Using r2SCAN in VASP 6.6.1, we obtained the band gap on the k-point mesh and net spin moment per atom of 7 crystals of space group P-3m1 that contain fluorine. The table shows them. All geometries had been optimized with PBE+U before this work. Gaps under 0.1 eV are given as zero. The mean atomic mass follows directly from the composition. It is not computed.

| crystal | gap on the k-point mesh (eV) | net moment per atom (μB) | mean atomic mass (u) |
|---|---|---|---|
| MnCr2Ag6F18 | 0.00 | 0.259 | 43 |
| Li2FeO2F | 0.85 | 0.832 | 20 |
| Na6Ti2VF18 | 0.88 | 0.037 | 23 |
| Rb3NaCo2F8 | 2.30 | 0.429 | 39 |
| Na6TiMn2F18 | 3.08 | 0.222 | 24 |
| Na2MnF6 | 3.09 | 0.334 | 24 |
| CrAl2F9 | 3.12 | 0.250 | 23 |

Band gap on the k-point mesh and net spin moment per atom vary without a clear pattern across the table. Li2FeO2F has the largest net spin moment per atom, 0.832 μB. Na6Ti2VF18 has the smallest net spin moment per atom, 0.037 μB.